### Calculated values of band gap, surface energy and electron affinity for a set of films with (110) faces that contain tellurium

This table collects 21 films with (110) faces that contain tellurium. Their band gap, surface energy and electron affinity were calculated with VASP 6.6.1 at the PBE level.

<table>
<tr><th>crystal</th><th>crystal structure</th><th>film</th><th>band gap (eV)</th><th>surface energy (J/m²)</th><th>electron affinity (eV)</th></tr>
<tr><td>Sn2TeS3(110)</td><td>Imm2</td><td>10.9 Å</td><td>0.2</td><td>0.21</td><td>5.370</td></tr>
<tr><td>ReMoTe2S2(110)</td><td>Imm2</td><td>10.2 Å</td><td>0.2</td><td>0.41</td><td>4.411</td></tr>
<tr><td>Pb2TeS(110)</td><td>P4/mmm</td><td>9.5 Å</td><td>0.3</td><td>0.16</td><td>4.069</td></tr>
<tr><td>PbTe(110)</td><td>rock salt</td><td>11.6 Å</td><td>0.4</td><td>0.34</td><td>4.235</td></tr>
<tr><td>HfReTe2S2(110)</td><td>Imm2</td><td>5.3 Å</td><td>0.4</td><td>0.37</td><td>4.646</td></tr>
<tr><td>ZrGeTe4(110)</td><td>Cmc2_1</td><td>11.5 Å</td><td>0.5</td><td>0.51</td><td>4.253</td></tr>
<tr><td>Sn4PbTe4Se(110)</td><td>I4mm</td><td>9.6 Å</td><td>0.5</td><td>0.13</td><td>3.855</td></tr>
<tr><td>CsKTe3(110)</td><td>Cmc2_1</td><td>20.8 Å</td><td>0.6</td><td>0.13</td><td>3.708</td></tr>
<tr><td>MgPb2Te2Se(110)</td><td>I4mm</td><td>12.6 Å</td><td>0.6</td><td>0.12</td><td>3.912</td></tr>
<tr><td>Sn4PbTe5(110)</td><td>I4/mmm</td><td>12.9 Å</td><td>0.6</td><td>0.09</td><td>3.564</td></tr>
<tr><td>HgTe(110)</td><td>zinc blende</td><td>7.0 Å</td><td>0.7</td><td>0.13</td><td>4.257</td></tr>
<tr><td>Sb4Te3Se3(110)</td><td>C2/m</td><td>7.0 Å</td><td>0.8</td><td>0.14</td><td>4.158</td></tr>
<tr><td>AlCuTe2(110)</td><td>I-42d</td><td>8.6 Å</td><td>1.0</td><td>0.32</td><td>4.027</td></tr>
<tr><td>CdTe(110)</td><td>zinc blende</td><td>14.0 Å</td><td>1.1</td><td>0.20</td><td>4.139</td></tr>
<tr><td>GaCuTe2(110)</td><td>I-42d</td><td>4.3 Å</td><td>1.2</td><td>0.24</td><td>3.794</td></tr>
<tr><td>HfGeTe4(110)</td><td>Cmc2_1</td><td>3.8 Å</td><td>1.3</td><td>0.29</td><td>3.764</td></tr>
<tr><td>AgInTe2(110)</td><td>I-42d</td><td>4.6 Å</td><td>1.5</td><td>0.19</td><td>3.891</td></tr>
<tr><td>LiInTe2(110)</td><td>I-42d</td><td>11.5 Å</td><td>1.7</td><td>0.28</td><td>3.954</td></tr>
<tr><td>ZnTe(110)</td><td>zinc blende</td><td>8.7 Å</td><td>1.7</td><td>0.24</td><td>3.494</td></tr>
<tr><td>Na2Te(110)</td><td>antifluorite</td><td>12.9 Å</td><td>1.9</td><td>0.27</td><td>2.677</td></tr>
<tr><td>LiGaTe2(110)</td><td>I-42d</td><td>4.5 Å</td><td>2.1</td><td>0.24</td><td>3.742</td></tr>
</table>

Similar electron affinity does not guarantee similar band gap: MgPb2Te2Se(110) has 3.912 eV and 0.6 eV, while AgInTe2(110) has 3.891 eV and 1.5 eV. Looking at electron affinity and band gap side by side, most crystals with a larger electron affinity show a smaller band gap.

One exception is LiInTe2(110). Its electron affinity is larger than that of Sn4PbTe5(110) (3.954 eV against 3.564 eV), yet its band gap is larger (1.7 eV against 0.6 eV). If you split the table, the 4 crystals that contain sulfur come to a mean band gap of 0.3 eV, compared with 1.1 eV for the rest.